The band gaps of crystals of space group I-42m from calculation

We calculated the band gaps of 9 crystals of space group I-42m with G0W0@PBE in VASP. The table collects the results. All crystal structures were relaxed beforehand with PBEsol. The mean atomic mass follows from the formula and is not a calculated result.

```
crystal     mean atomic mass (u)  band gap (eV)
CaLi2GeO4                     24           6.70
Zr2HfSiO8                     43           5.84
Rb2KNbO8                      36           5.64
Zr2HfTiO8                     45           5.35
ZrHf2TiO8                     52           5.32
KAg2PS4                       52           2.24
LiInCd2Se4                    83           2.12
AlGa2InP4                     51           2.10
NaInCd2Se4                    85           1.90
```

The crystals with a larger band gap mostly have a lower mean atomic mass. One exception is ZrHf2TiO8, whose band gap (5.32 eV) is larger than that of AlGa2InP4 (2.10 eV) while its mean atomic mass (52 u) is higher than that of AlGa2InP4 (51 u).